Surface energy and mean nearest-neighbour distance of films that contain silicon

Below are surface energy and mean nearest-neighbour distance for 16 films that contain silicon. They come from calculations with PBEsol, carried out in the unnamed code.

```
crystal           crystal structure    film  surface energy (J/m²)  mean nearest-neighbour distance (Å)
SiO2(100)                  P4_12_12  10.1 Å                   2.03                               1.5809
ZrSiO4(001)                  I4_1/a  13.1 Å                   1.09                               1.7347
CdSiN2(010)                  Pna2_1  16.7 Å                   1.88                               1.8498
CeCo2Si2(100)                I4/mmm   3.9 Å                   1.94                               2.2057
Co3Si(0001)                P6_3/mmc   3.9 Å                   2.54                               2.3524
Rh2SiGe(010)                 Pmc2_1  12.9 Å                   2.42                               2.3691
SiGe3SnPb2C(010)               Amm2   8.3 Å                   0.76                               2.3746
PdSi(100)                      Pnma   5.5 Å                   1.78                               2.3922
HfPtSi(110)                    Pnma   8.3 Å                   2.43                               2.4850
MoSi2(11-20)                 P6_222   6.1 Å                   2.40                               2.5069
WSiGe(100)                     I4mm   4.9 Å                   2.41                               2.5104
WSi2(11-20)                  P6_222   9.9 Å                   2.28                               2.5227
Ti2Si3Ge(100)                    C2   6.3 Å                   1.99                               2.5365
ZrTiSi2(100)                 P2_1/m  10.3 Å                   2.02                               2.5475
NbSiAs(100)                  P4/nmm   5.2 Å                   2.19                               2.5670
BaSi2(001)                   P4_332   8.3 Å                   0.83                               2.6424
```

The highest surface energy in the table belongs to Co3Si(0001) (2.54 J/m²), the lowest to SiGe3SnPb2C(010) (0.76 J/m²). Surface energy and mean nearest-neighbour distance do not appear to be connected in any clear way here. SiO2(100) and ZrTiSi2(100) are almost equal in surface energy, at 2.03 J/m² and 2.02 J/m², but clearly apart in mean nearest-neighbour distance, at 1.5809 Å and 2.5475 Å.